## Point defects in crystals that contain nitrogen: maximum atomic spin moment and maximum gap near the Fermi level

This memo reports maximum atomic spin moment and maximum gap near the Fermi level for 9 point defects in crystals that contain nitrogen. All values come from PBEsol calculations in Quantum ESPRESSO 7.5.

| crystal | crystal structure | defect | max. spin moment of an atom (μB) | max. gap near the Fermi level (eV) |
|---|---|---|---|---|
| Ge2SiN4 | P1 | In-doped, cell of 28 atoms | 0.121 | 2.58 |
| AlBN2 | P3m1 | B vacancy, −1.6% biaxial strain in the (0001) plane, cell of 35 atoms | 0.137 | 3.52 |
| BN | Cmc2_1 | B interstitial, +1.6% biaxial strain in the (11-20) plane, cell of 33 atoms | 0.159 | 1.63 |
| AlN | rock salt | Sn-doped, cell of 54 atoms | 0.167 | 3.51 |
| La3Al3N2O6 | Cm | Al vacancy (3-fold site), cell of 27 atoms | 0.213 | 2.31 |
| Si2SnN4 | Pm | Sb-doped, cell of 28 atoms | 0.287 | 0.62 |
| Ge3Sn3N8 | R-3m | Ge vacancy (6-fold site), cell of 27 atoms | 0.381 | 0.28 |
| Al2GaInN4 | Pmm2 | Ga vacancy, cell of 31 atoms | 0.461 | 0.96 |
| Ga3InN4 | P3m1 | Fe-doped, cell of 32 atoms | 3.388 | 0.31 |

In general, where the maximum atomic spin moment is larger, the maximum gap near the Fermi level is smaller. One exception is the B vacancy in AlBN2 compared with In-doped Ge2SiN4. Its maximum atomic spin moment is larger (0.137 μB against 0.121 μB), while its maximum gap near the Fermi level is larger (3.52 eV against 2.58 eV). Fe-doped Ga3InN4 tops the table in maximum atomic spin moment with 3.388 μB. In-doped Ge2SiN4 sits at the bottom with 0.121 μB.